The gap between filled and empty levels and maximum atomic spin moment of 8 point defects in crystals that contain fluorine are collected here. Each value is the result of a calculation with WC in GPAW. The structures were relaxed with a different method, r2SCAN, before these calculations.

```
crystal     crystal structure                                       defect  gap between filled and empty levels (eV)  max. spin moment of an atom (μB)
LiHF2                    R-3m                    S-doped, cell of 32 atoms                                      0.00                               0.5
KNiF3        cubic perovskite                 Ni vacancy, cell of 39 atoms                                      0.00                               1.6
FeF3                     R-3c                   Cl-doped, cell of 32 atoms                                      0.00                               4.2
RbCdF3       cubic perovskite                   Ag-doped, cell of 35 atoms                                      0.00                               0.5
NaIO2F2                  Cmcm                   Hg-doped, cell of 24 atoms                                      0.13                               0.4
SrF2                 fluorite                   In-doped, cell of 24 atoms                                      0.16                               0.3
Ba3CaCl4F4               I4mm  Cl vacancy (13-fold site), cell of 23 atoms                                      0.52                               0.0
Cs2SiF6                 Fm-3m            Cu interstitial, cell of 37 atoms                                      0.73                               0.3
```

Where the maximum atomic spin moment is larger, the gap between filled and empty levels is mostly smaller. Compare the Cu interstitial in Cs2SiF6 with the Cl vacancy in Ba3CaCl4F4. With 0.3 μB against 0.0 μB, the Cu interstitial in Cs2SiF6 has the larger maximum atomic spin moment. Its gap between filled and empty levels, however, is larger, at 0.73 eV against 0.52 eV. Among these crystals, Cl-doped FeF3 has the largest maximum atomic spin moment (4.2 μB) and the Cl vacancy in Ba3CaCl4F4 the smallest maximum atomic spin moment (0.0 μB).